### Elastic constant C13, Poisson's ratio and Debye temperature for a set of crystals of space group P-4m2

The values of elastic constant C13, Poisson's ratio and Debye temperature in this table are calculated, not measured. They come from PET-OMAD-S runs in UPET 0.3.1 for 18 crystals of space group P-4m2.

| crystal | C13 (GPa) | Poisson's ratio | elastic Debye temperature (K) |
|---|---|---|---|
| Al2Ga2SbAs3 | 44 | 0.26 | 307 |
| Ga2SbP | 46 | 0.26 | 298 |
| NbAl2W5 | 124 | 0.28 | 379 |
| TaAl2W5 | 124 | 0.28 | 367 |
| Zn2TeSe | 44 | 0.30 | 242 |
| Na2InAgP2 | 24 | 0.31 | 247 |
| MgZnTe2 | 35 | 0.33 | 198 |
| GeSnPb2 | 31 | 0.33 | 143 |
| HgZnTe2 | 39 | 0.34 | 164 |
| In3AgAs2Se2 | 44 | 0.34 | 203 |
| CdZnS2 | 58 | 0.34 | 276 |
| ZnCd2HgTe4 | 36 | 0.34 | 161 |
| ZnCd2HgSe4 | 47 | 0.35 | 185 |
| ZnCd3S4 | 56 | 0.36 | 241 |
| ZnCd2HgS4 | 56 | 0.36 | 221 |
| HgCdSe2 | 45 | 0.37 | 161 |
| HgCdTe2 | 35 | 0.37 | 132 |
| Hg2SeS | 48 | 0.38 | 147 |

NbAl2W5 has the highest Debye temperature in the table, at 379 K. HgCdTe2 has the lowest, at 132 K. A higher Debye temperature usually goes with a lower Poisson's ratio here. This is a tendency, not a strict rule. Compare ZnCd3S4 with GeSnPb2. The Debye temperature of ZnCd3S4 is higher, at 241 K versus 143 K. Its Poisson's ratio, at 0.36 versus 0.33, is higher all the same. Split the table into the 3 crystals that contain aluminium and the rest. The mean Debye temperature is 351 K for the first group and 201 K for the second.